**Computed density of states near the Fermi level and work function for a set of films with (0001) faces**

For 11 films with (0001) faces, the density of states near the Fermi level and work function were calculated with PW91, using GPAW, and are listed below. The structures used here come from a prior relaxation with PBE.

```
crystal       crystal structure                     film  DOS within 0.2 eV of the Fermi level (states/eV per atom)  work function (eV)
Pb(0001)                      –  15 Å, Pb at the surface                                                        0.7               3.849
Cu3Sn(0001)                   –   9 Å, Sn at the surface                                                        0.3               4.475
FeAg2(0001)                   –  14 Å, Fe at the surface                                                        1.0               4.359
Cu(0001)                    hcp                   12.6 Å                                                        0.3               4.423
Ge2Pb3(0001)                  –  15 Å, Ge at the surface                                                        0.6               4.449
Sn2Pb3(0001)                  –  15 Å, Sn at the surface                                                        0.7               4.055
CrW4(0001)                 R-3m                    9.0 Å                                                        0.9               4.186
NiAg2(0001)                   –  14 Å, Ni at the surface                                                        1.2               4.777
Cd2Pb3(0001)                  –  15 Å, Cd at the surface                                                        0.7               4.118
Ag2Rh(0001)                   –  14 Å, Rh at the surface                                                        1.1               5.319
Ag(0001)                      –  14 Å, Ag at the surface                                                        0.3               4.471
```

No consistent trend connects the density of states near the Fermi level with the work function here. For the 4 crystals that contain silver, the mean density of states near the Fermi level is 0.9 states/eV per atom. The remaining entries average 0.6 states/eV per atom.